The values of volume per atom and density below were calculated, not measured. They cover 17 crystals that contain lead and were obtained with PET-MAD-S 1.6 in UPET. Unlike the other columns, the mean atomic mass follows from the formula and was not calculated.

| crystal | volume per atom (Å³) | density (g/cm³) | mean atomic mass (u) |
|---|---|---|---|
| Sn2Pb2SeS3 (R3m) | 26.431 | 6.5 | 103.37 |
| Cd2PbTe2Se (Cm) | 33.572 | 6.3 | 127.70 |
| Ti3Pb (P6_3/mmc) | 18.697 | 7.8 | 87.70 |
| HfNbPb2O6 (P4/mmm) | 13.693 | 9.5 | 78.18 |
| GePb3C6 (Cm) | 17.006 | 7.5 | 76.63 |
| BaTi2PbO6 (P4/mmm) | 12.431 | 7.2 | 53.63 |
| SnPbTe2 (R-3m) | 33.884 | 7.1 | 145.28 |
| AlGePbH (P3m1) | 19.883 | 6.4 | 76.95 |
| GePbC14 (Imm2) | 7.980 | 5.8 | 28.00 |
| Sn4PbS5 (I4/mmm) | 25.190 | 5.6 | 84.23 |
| SrZrTiPbO6 (Pmm2) | 13.491 | 6.5 | 52.99 |
| PbSb2O6 (P-31m) | 14.844 | 6.8 | 60.75 |
| MgPbS2 (R3m) | 28.303 | 4.3 | 73.91 |
| CsPbBr3 (Pnma) | 38.466 | 5.0 | 115.96 |
| PbF2 (rutile) | 20.557 | 6.6 | 81.73 |
| ZnPbSbP (Pmm2) | 28.260 | 6.2 | 106.33 |
| PbSe2 (I4/mcm) | 27.409 | 7.4 | 121.71 |

The volume per atom and the mean atomic mass tend to rise together. The tendency does not hold for MgPbS2 and Ti3Pb. MgPbS2 has a larger volume per atom (28.303 Å³ vs. 18.697 Å³). Its mean atomic mass is nonetheless lower (73.91 u vs. 87.70 u). CsPbBr3 has the largest volume per atom in the table, at 38.466 Å³. GePbC14 has the smallest, at 7.980 Å³.